Calculations with PBEsol in VASP 6.6.1 gave the band gap, formation energy, effective hole mass and mean nearest-neighbour distance of 6 crystals of space group Cm, which are collected in the table.

<table>
<tr><th>crystal</th><th>band gap (eV)</th><th>formation energy (eV/atom)</th><th>hole mass (mₑ)</th><th>mean nearest-neighbour distance (Å)</th></tr>
<tr><td>TaVO5</td><td>1.6</td><td>-2.60</td><td>2.2</td><td>1.793</td></tr>
<tr><td>HfSi2SnO8</td><td>3.0</td><td>-2.62</td><td>1.9</td><td>1.832</td></tr>
<tr><td>Si4SnC5</td><td>0.9</td><td>-0.01</td><td>0.6</td><td>1.905</td></tr>
<tr><td>Sc4AlGa3N8</td><td>0.7</td><td>-1.25</td><td>0.6</td><td>2.145</td></tr>
<tr><td>MgZn5O6</td><td>1.0</td><td>-1.69</td><td>0.6</td><td>1.970</td></tr>
<tr><td>Al4BiSb3</td><td>0.7</td><td>-0.05</td><td>0.2</td><td>2.678</td></tr>
</table>

The data indicate that a smaller band gap is usually found alongside a larger mean nearest-neighbour distance. An exception is found in HfSi2SnO8 and TaVO5: the mean nearest-neighbour distance of HfSi2SnO8 is larger (1.832 Å against 1.793 Å), but its band gap of 3.0 eV is larger than the 1.6 eV of TaVO5. Of the crystals listed, 3 contain oxygen. Their mean band gap is 1.9 eV, while that of the others is 0.8 eV. Band gaps calculated with PBEsol are usually smaller than measured ones.